Calculated density and volume per atom of crystals that contain vanadium

We calculated the density and volume per atom for 11 crystals that contain vanadium with LDA in Quantum ESPRESSO. The results are given in the table. We obtained the mean atomic mass from the formula of each crystal, not from the calculations.

```
crystal	density (g/cm³)	mean atomic mass (u)	volume per atom (Å³)
KVSO6 (P2_12_12_1)	3.1	24.23	12.893
VN (zinc blende)	5.2	32.47	10.292
VS (WC type)	5.5	41.50	12.452
V2CoSe2S2 (Cm)	6.3	54.70	14.421
Ba2TiVS6 (P-3m1)	4.6	56.58	20.619
YVAs4 (Pmn2_1)	6.8	73.26	17.843
TaVCrC (P-3m1)	10.5	73.97	11.709
Ta2VC3 (Immm)	12.3	74.81	10.122
Ta2VCN2 (P3m1)	12.6	75.48	9.942
Ta2VCN2 (Amm2)	11.7	75.48	10.693
VW2CN2 (P3m1)	13.4	76.44	9.485
```

When the crystals were compared by density and by volume per atom, a higher density was mostly matched by a smaller volume per atom. One exception was YVAs4. Its density of 6.8 g/cm³ was higher than the 5.2 g/cm³ of VN, but its volume per atom of 17.843 Å³ was larger than the 10.292 Å³ of VN. The crystal YVAs4 was the denser of the two, although its volume per atom was larger than that of VN. The reason was that its atoms were heavier on average: 73.26 u against 32.47 u. Since density is the mean atomic mass divided by the volume per atom, the heavier atoms more than made up for the extra volume. The largest volume per atom in the table belonged to Ba2TiVS6, at 20.619 Å³, while VW2CN2 had the smallest volume per atom, at 9.485 Å³. Averaged over the 5 crystals that contain carbon, the volume per atom was 10.390 Å³. The remaining crystals averaged 14.753 Å³.